The table lists the shear modulus, density of states near the Fermi level and bulk modulus of 7 crystals that contain hafnium, calculated with PBE in VASP.

```
crystal  structure  shear modulus (GPa)  DOS within 0.2 eV of the Fermi level (states/eV per atom)  bulk modulus (GPa)
HfMoN2       P-3m1                  192                                                      0.286               287.9
ZrHfC2      P4/mmm                  172                                                      0.141               231.2
HfWC          P3m1                  118                                                      0.326               237.1
HfTaSi        Fmmm                  115                                                      0.565               174.9
HfP      rock salt                   80                                                      0.420               147.4
HfMn     CsCl type                   65                                                      1.188               155.7
HfS      rock salt                   48                                                      0.585               149.3
```

Of the crystals listed, HfMn has the highest density of states near the Fermi level (1.188 states/eV per atom) and ZrHfC2 the lowest (0.141 states/eV per atom). There is a broad tendency for the shear modulus to fall as the density of states near the Fermi level rises, with some exceptions. Compare HfMoN2 and ZrHfC2: the density of states near the Fermi level is higher for HfMoN2 (0.286 states/eV per atom as opposed to 0.141 states/eV per atom), yet the shear modulus of HfMoN2 is higher, at 192 GPa against 172 GPa.